Crystals of space group Pmmm and their calculated density and volume per atom

The following table reports calculated values of the density and volume per atom for 13 crystals of space group Pmmm, obtained at the MACE-MPA-0 level in MACE 0.3.16. Unlike the other entries, the mean atomic mass is taken from the formula rather than from the calculations.

| crystal | density (g/cm³) | mean atomic mass (u) | volume per atom (Å³) |
|---|---|---|---|
| SnSiO4 | 5.59 | 35 | 10.4 |
| Hf2SiGeO8 | 7.43 | 49 | 10.9 |
| TiIrO4 | 7.67 | 51 | 11.0 |
| Fe2Ni5Cu | 8.58 | 59 | 11.3 |
| BaSrZrHfO6 | 6.62 | 59 | 14.8 |
| Hf3VO8 | 9.40 | 60 | 10.5 |
| Pt2RhIrO8 | 10.06 | 68 | 11.2 |
| PtIrO4 | 11.15 | 75 | 11.2 |
| InFe3Rh4 | 9.85 | 87 | 14.6 |
| FeNi2Re | 12.29 | 90 | 12.1 |
| Cs2Ge2I3Br3 | 4.29 | 103 | 39.9 |
| Pd3Pt3Si2 | 13.62 | 120 | 14.6 |
| MnCoPt2 | 14.80 | 126 | 14.1 |

In most of these crystals a larger volume per atom is matched by a higher mean atomic mass, although this holds as a tendency rather than a rule. One pair that goes against it is BaSrZrHfO6 and FeNi2Re. Although BaSrZrHfO6 has the larger volume per atom, 14.8 Å³ compared with 12.1 Å³, its mean atomic mass of 59 u is lower than the 90 u of FeNi2Re. A similar volume per atom does not guarantee a similar mean atomic mass: BaSrZrHfO6 and Pd3Pt3Si2, with 14.8 Å³ and 14.6 Å³, have mean atomic masses of 59 u and 120 u. The volume per atom spans the range from 10.4 Å³ for SnSiO4 to 39.9 Å³ for Cs2Ge2I3Br3.